For this exercise, the elastic constant C44, elastic constant C11, density and Young's modulus of 16 crystals of space group R-3m were calculated with PET-OMat-S, using UPET, and collected in the table below.

| crystal | C44 (GPa) | C11 (GPa) | density (g/cm³) | Young's modulus (GPa) |
|---|---|---|---|---|
| Ta5W2C7 | 188.97 | 539.55 | 14.6 | 428.69 |
| FePd | 60.33 | 241.22 | 9.7 | 164.60 |
| Zr2Rh3Mo | 47.83 | 297.00 | 9.5 | 184.12 |
| AuPO2 | 20.90 | 131.16 | 8.1 | 80.12 |
| CoCu5 | 1.80 | 124.72 | 7.5 | 15.40 |
| AlFe6Si | 63.24 | 312.63 | 7.2 | 195.77 |
| GdYSb2 | 44.45 | 93.63 | 6.7 | 76.57 |
| SnC | 37.04 | 206.43 | 6.4 | 149.71 |
| ZrNbH4 | 31.61 | 211.75 | 6.1 | 108.59 |
| Ni3Bi3S8 | 21.91 | 90.40 | 5.9 | 58.73 |
| Li4NiRu3O8 | 38.47 | 171.23 | 5.8 | 118.34 |
| Ga2AsP | 39.19 | 125.40 | 5.5 | 80.07 |
| SiSn4 | 20.34 | 72.45 | 5.0 | 57.52 |
| LiY3Mg2Pd2 | 25.99 | 62.05 | 4.6 | 27.23 |
| VAlC2 | 144.57 | 449.40 | 4.6 | 385.72 |
| Mg6BiAs3 | 19.27 | 77.25 | 3.8 | 47.75 |

- The highest Young's modulus in the table belonged to Ta5W2C7, at 428.69 GPa, while CoCu5 had the lowest Young's modulus, at 15.40 GPa.
- Crystals with a higher elastic constant C11 mostly had a higher Young's modulus as well, though the tendency was not strict.
- One exception was CoCu5. Its elastic constant C11 of 124.72 GPa was higher than the 72.45 GPa of SiSn4, but its Young's modulus of 15.40 GPa was lower than the 57.52 GPa of SiSn4.